Density and formation energy of crystals that contain copper

This table covers 13 crystals that contain copper. It gives their density and formation energy, calculated with PET-OMat-S. The program was UPET.

| crystal | density (g/cm³) | formation energy (eV/atom) |
|---|---|---|
| CuPd3 (Pmmm) | 10.93 | -0.06 |
| Co3CuAg2 (P3m1) | 9.37 | 0.26 |
| CoNi2Cu3 (Cm) | 8.94 | 0.15 |
| Mn4Cu (R-3m) | 8.52 | 0.08 |
| V2Co3Cu3 (C2/m) | 8.45 | 0.01 |
| CoCu7 (P-6m2) | 8.25 | 0.27 |
| In4Cu5Sn (Cm) | 8.04 | 0.07 |
| AlNiCuMo (Pmmm) | 7.71 | -0.05 |
| AlCu4 (I4/m) | 7.63 | -0.15 |
| LaMnCuGe2 (I-4m2) | 7.08 | -0.51 |
| Al8CoCuPt2 (Cmmm) | 6.02 | -0.42 |
| CdCuS2 (P3m1) | 4.63 | -0.32 |
| Al4NiCu (P4/mmm) | 4.08 | -0.23 |

As a rule, the formation energy is higher where the density is higher. The rule is not strict. Compare CuPd3 and CoCu7. The density of CuPd3 is higher: 10.93 g/cm³ against 8.25 g/cm³. But its formation energy is lower: -0.06 eV/atom against 0.27 eV/atom. LaMnCuGe2 and Al4NiCu form a further exception. With 7.08 g/cm³, LaMnCuGe2 has a higher density than Al4NiCu with 4.08 g/cm³. But the formation energy of LaMnCuGe2 is lower: -0.51 eV/atom for LaMnCuGe2, -0.23 eV/atom for Al4NiCu.